## Table of volumes per atom for crystals of space group I-4

I calculated the volumes per atom of 10 crystals of space group I-4 with PBEsol, using VASP, and the values are collected in the table below. Unlike the other columns, the mean atomic mass needs no calculation. The formula determines it.

| crystal | mean atomic mass (u) | volume per atom (Å³) |
|---|---|---|
| LiCoPO4 | 23 | 11.80 |
| SrCaScVO6 | 32 | 11.70 |
| LiGa2CuS4 | 42 | 18.85 |
| CaMgW2O8 | 47 | 11.83 |
| AlAg2BS4 | 48 | 18.11 |
| ZrHfTiSiS8 | 50 | 18.71 |
| ZrHfTa2O8 | 63 | 10.78 |
| CaCu2SnSe4 | 75 | 25.37 |
| MgZnSn2As4 | 78 | 26.29 |
| Zn2SiGeSb4 | 90 | 27.64 |

I see a general trend: a higher mean atomic mass usually comes with a larger volume per atom. An exception I noticed is ZrHfTa2O8: its mean atomic mass of 63 u is above the 42 u of LiGa2CuS4, but its volume per atom, 10.78 Å³, is smaller than the 18.85 Å³ I get for LiGa2CuS4. For the 4 crystals that contain oxygen I get a mean volume per atom of 11.53 Å³, against 22.50 Å³ for all the others.